# Band gap and mean nearest-neighbour distance of crystals that contain aluminium

For 15 crystals that contain aluminium, we calculated the band gap and mean nearest-neighbour distance with LDA as implemented in GPAW 26.7.0.

```
crystal	band gap (eV)	mean nearest-neighbour distance (Å)
LuAl2 (cubic Laves)	0.00	2.8393
ScAl2 (cubic Laves)	0.00	2.7875
SrAl2Ag2 (I4/mmm)	0.00	2.7483
AlIn2Sb3 (I-4m2)	0.30	2.7142
Ti2AlMo (Heusler)	0.00	2.6979
ZrAlAu (half-Heusler)	0.46	2.6871
TiAlRu2 (Heusler)	0.00	2.5904
AlRh (CsCl type)	0.00	2.5611
AlIn2As3 (P3m1)	0.22	2.5167
AlIn2As3 (Imm2)	0.34	2.4927
AlGa2SbAs2 (Imm2)	0.47	2.4807
GaAl3As4 (P-4m2)	1.32	2.4389
Hf4AlGeC2 (P-6m2)	0.00	2.4002
AlGaInP3 (P3m1)	1.11	2.3765
AlTlO2 (Fd-3m)	2.15	2.1133
```

There is a tendency for the band gap to be smaller where the mean nearest-neighbour distance is larger. A departure from this pattern appears for ZrAlAu and Hf4AlGeC2. The mean nearest-neighbour distance is larger for ZrAlAu (2.6871 Å) than for Hf4AlGeC2 (2.4002 Å), yet the band gap is larger for ZrAlAu (0.46 eV) than for Hf4AlGeC2 (0.00 eV). Another counterexample is AlIn2Sb3. Although its mean nearest-neighbour distance (2.7142 Å) is larger than that of AlRh (2.5611 Å), its band gap (0.30 eV) is larger than that of AlRh (0.00 eV). The 3 crystals that contain gallium have a mean band gap of 0.97 eV, compared with 0.29 eV for the others.

With LDA, calculated band gaps usually fall below measured values.